The table lists the formation energy and minimum direct gap of 17 crystals that contain zinc, calculated with PBE in GPAW. The mean atomic mass is not a calculated result but follows from the chemical formula.

| crystal | structure | formation energy (eV/atom) | mean atomic mass (u) | minimum direct gap (eV) |
|---|---|---|---|---|
| LiZnAlF6 | P312 | −2.96 | 23.7 | 5.9 |
| MgZnO2 | Ama2 | −2.00 | 30.4 | 1.9 |
| CaZn2O3 | P3m1 | −1.81 | 36.5 | 1.1 |
| CaZn3O4 | Amm2 | −1.71 | 37.5 | 1.2 |
| ZnGeO3 | Ibam | −1.51 | 37.2 | 2.4 |
| ZnIn2O4 | spinel | −1.50 | 51.3 | 1.2 |
| Mg5ZnSe5S | Pm | −1.17 | 51.2 | 2.2 |
| CaZnPt3O8 | R3m | −1.05 | 63.0 | 1.4 |
| Mg6ZnCdSe8 | C2/m | −1.03 | 59.7 | 0.6 |
| MgZn2TeSe2 | P3m1 | −0.78 | 73.4 | 0.8 |
| Zn5Cd5Se8S2 | Cm | −0.66 | 79.2 | 0.6 |
| Zn4TeSe3 | P-43m | −0.63 | 78.3 | 1.0 |
| Zn3HgSe4 | P3m1 | −0.57 | 89.1 | 0.2 |
| Zn2Cd3HgSe6 | P3m1 | −0.57 | 95.2 | 0.2 |
| ZnBeTeSe | P3m1 | −0.47 | 70.2 | 1.2 |
| ZnCdHgTe3 | Cm | −0.37 | 126.9 | 0.2 |
| Zn3Ge3P4Cl4 | Imm2 | −0.20 | 48.6 | 0.3 |

- The formation energy is highest for Zn3Ge3P4Cl4, at −0.20 eV/atom, and lowest for LiZnAlF6, at −2.96 eV/atom.
- Crystals with a higher formation energy tend to have a higher mean atomic mass as well.
- Compared with MgZn2TeSe2, Zn3Ge3P4Cl4 has a higher formation energy (−0.20 eV/atom versus −0.78 eV/atom) and yet a lower mean atomic mass (48.6 u versus 73.4 u).
- The comparison of ZnBeTeSe with Zn5Cd5Se8S2 also runs against the tendency. ZnBeTeSe has a higher formation energy, −0.47 eV/atom compared with −0.66 eV/atom, while its mean atomic mass, 70.2 u, is lower than that of Zn5Cd5Se8S2, 79.2 u.
- For the 3 crystals that contain mercury, the mean formation energy comes to −0.50 eV/atom. The other crystals average −1.25 eV/atom.

The calculations say nothing about whether every one of these crystals can be made. Some are purely hypothetical.